Each row gives work function, net spin moment per atom, density of states near the Fermi level and mean nearest-neighbour distance for one of 9 films with (11-20) faces. The numbers were calculated with PBE, using VASP 6.6.1.

```
crystal         crystal structure                    film  work function (eV)  net moment per atom (μB)  DOS within 0.2 eV of the Fermi level (states/eV per atom)  mean nearest-neighbour distance (Å)
NiPt(11-20)               WC type                   9.5 Å               4.938                      0.56                                                        1.6                                2.528
CoPd(11-20)                  R-3m                   5.4 Å               4.536                      1.13                                                        1.3                                2.468
FePd(11-20)               WC type                   4.1 Å               4.538                      1.74                                                        1.1                                2.513
FeNi2Pt(11-20)              P-6m2                   7.9 Å               4.661                      1.14                                                        1.1                                2.470
PrCuO2(11-20)                R-3m                   3.7 Å               2.775                      0.50                                                        1.0                                1.905
AlCoAg(11-20)                P3m1                   4.2 Å               4.237                      0.50                                                        0.9                                2.480
CrN(11-20)                WC type                   8.0 Å               4.224                      0.39                                                        0.7                                1.965
Cr2SbAs(11-20)              P-6m2                   5.7 Å               4.530                      1.49                                                        0.6                                2.551
TiMo2N3(11-20)                  –  9 Å, Ti at the surface               3.740                      0.09                                                        0.5                                2.102
```

On the whole, the density of states near the Fermi level is higher in crystals whose work function is larger. Cr2SbAs(11-20) and PrCuO2(11-20) go against this tendency. Cr2SbAs(11-20) has the larger work function (4.530 eV against 2.775 eV), but its density of states near the Fermi level is lower (0.6 states/eV per atom against 1.0 states/eV per atom). The highest density of states near the Fermi level in the table belongs to NiPt(11-20), at 1.6 states/eV per atom. The lowest belongs to TiMo2N3(11-20), at 0.5 states/eV per atom.